# Table of effective hole mass, effective electron mass and mean nearest-neighbour distance for crystals of space group R3m

The table lists effective hole mass, effective electron mass and mean nearest-neighbour distance for 12 crystals of space group R3m, calculated at the r2SCAN+rVV10 level with the unnamed plane-wave code. Unlike the other columns, the mean atomic mass follows directly from the formula.

| crystal | hole mass (mₑ) | electron mass (mₑ) | mean nearest-neighbour distance (Å) | mean atomic mass (u) |
|---|---|---|---|---|
| Lu3GaInN5 | 0.7 | 0.4 | 2.30 | 77.9 |
| Hg2Pb2SeS3 | 0.6 | 0.2 | 2.65 | 123.8 |
| SnPbAs2 | 0.4 | 0.4 | 2.65 | 118.9 |
| Zn4CdSe2S3 | 0.4 | 0.2 | 2.36 | 62.8 |
| Si7GeC8 | 0.6 | 0.5 | 1.89 | 22.8 |
| La4Te3S3 | 2.4 | 0.8 | 3.03 | 103.5 |
| Sb2Te2S | 0.6 | 0.1 | 2.90 | 106.2 |
| In4SeS3 | 0.3 | 0.2 | 2.55 | 79.3 |
| BN | 0.9 | 0.5 | 1.44 | 12.4 |
| As4Te3S3 | 0.2 | 0.2 | 2.70 | 77.9 |
| ZrSi6C7 | 0.9 | 0.9 | 1.91 | 24.6 |
| Al5As3P2 | 0.3 | 0.3 | 2.40 | 42.2 |

The mean nearest-neighbour distances span 1.44 Å (BN) to 3.03 Å (La4Te3S3). In general, the mean atomic mass is higher where the mean nearest-neighbour distance is larger. Compare La4Te3S3 with Hg2Pb2SeS3: the mean nearest-neighbour distance is 3.03 Å against 2.65 Å, while the mean atomic mass is 103.5 u against 123.8 u, so the mean atomic mass of La4Te3S3 is lower despite its larger mean nearest-neighbour distance.